Crystals of space group P-4m2 that contain phosphorus: calculated lattice parameter a, maximum zone-centre phonon frequency without LO shift and band gap

The lattice parameter a, maximum zone-centre phonon frequency without LO shift and band gap of 6 crystals of space group P-4m2 that contain phosphorus have been calculated with PBEsol, using CP2K. The results are collected in the following table.

| crystal | a (Å) | max. phonon at Γ, no LO shift (cm⁻¹) | band gap (eV) |
|---|---|---|---|
| Al2AsP | 3.967 | 409.55 | 1.1 |
| B2PN | 2.891 | 906.95 | 0.3 |
| In4Sb3P | 4.537 | 267.77 | 0.0 |
| Ga4Sb3P | 4.239 | 314.30 | 0.0 |
| HfAlTlP2 | 4.055 | 328.11 | 0.0 |
| In2AsP | 4.260 | 293.45 | 0.0 |

The largest lattice parameter a in the table is found for In4Sb3P (4.537 Å), the smallest for B2PN (2.891 Å). Sorting by lattice parameter a gives the same sequence as sorting by maximum zone-centre phonon frequency without LO shift, but in reverse.